Listed below are 7 crystals that contain cobalt with their degree of spin polarisation near the Fermi level, density and maximum atomic spin moment, all calculated in SIESTA with AM05.

```
crystal           degree of spin polarisation (%)  density (g/cm³)  max. spin moment of an atom (μB)
CoAu (R-3m)                                  77.7            15.11                               1.7
Co2AgRh (P3m1)                               20.6            10.55                               1.7
Co3Cu2 (C2/m)                                68.4             9.46                               1.5
CoNi (CsCl type)                             79.5             9.23                               1.6
GaCo3N (Pm-3m)                               18.4             8.54                               0.7
AlCoRh (P3m1)                                34.3             8.35                               0.9
CoSi (CsCl type)                             47.0             6.94                               0.4
```

Where the density is higher, the maximum atomic spin moment is usually larger as well. One exception is Co3Cu2. It has a higher density than CoNi, 9.46 g/cm³ against 9.23 g/cm³, but a smaller maximum atomic spin moment, 1.5 μB against 1.6 μB. At 15.11 g/cm³, the density of CoAu is the highest in the table. That of CoSi, at 6.94 g/cm³, is the lowest.